Volume per atom, shear modulus, Debye temperature and maximum zone-centre phonon frequency without LO shift of crystals that contain cobalt

The table below lists the volume per atom, shear modulus, Debye temperature and maximum zone-centre phonon frequency without LO shift of 8 crystals that contain cobalt, all calculated with SevenNet-l3i5 in SevenNet.

| crystal | structure | volume per atom (Å³) | shear modulus (GPa) | elastic Debye temperature (K) | max. phonon at Γ, no LO shift (cm⁻¹) |
|---|---|---|---|---|---|
| MnFe2Co5Pt4 | Pmmm | 12.67 | 90.65 | 369.4 | 240 |
| CoNi2Ru | Cc | 11.55 | 77.80 | 413.6 | 310 |
| Co3Ni2Ru | P-3m1 | 11.45 | 77.55 | 423.2 | 333 |
| FeCoNi | Imm2 | 10.94 | 67.16 | 417.7 | 252 |
| Co2Rh3Ru | C2/m | 13.18 | 65.33 | 344.4 | 238 |
| Al2CoCu2 | R3m | 12.87 | 53.88 | 421.7 | 415 |
| CoNi2WSi8 | P2/m | 13.93 | 27.86 | 307.1 | 401 |
| CoNi2IrSi8 | P2/m | 13.71 | 24.70 | 286.9 | 369 |

- The shear modulus is highest for MnFe2Co5Pt4, at 90.65 GPa, and lowest for CoNi2IrSi8, at 24.70 GPa.
- As a rule, though not without exceptions, the crystals whose volume per atom is larger are those whose shear modulus is lower.
- Contrary to this tendency, MnFe2Co5Pt4 has a larger volume per atom than FeCoNi (12.67 Å³ against 10.94 Å³), while its shear modulus is higher (90.65 GPa against 67.16 GPa).
- Grouping the crystals gives the following means for the shear modulus: 73.56 GPa for the 3 that contain ruthenium, and 52.85 GPa for the remainder.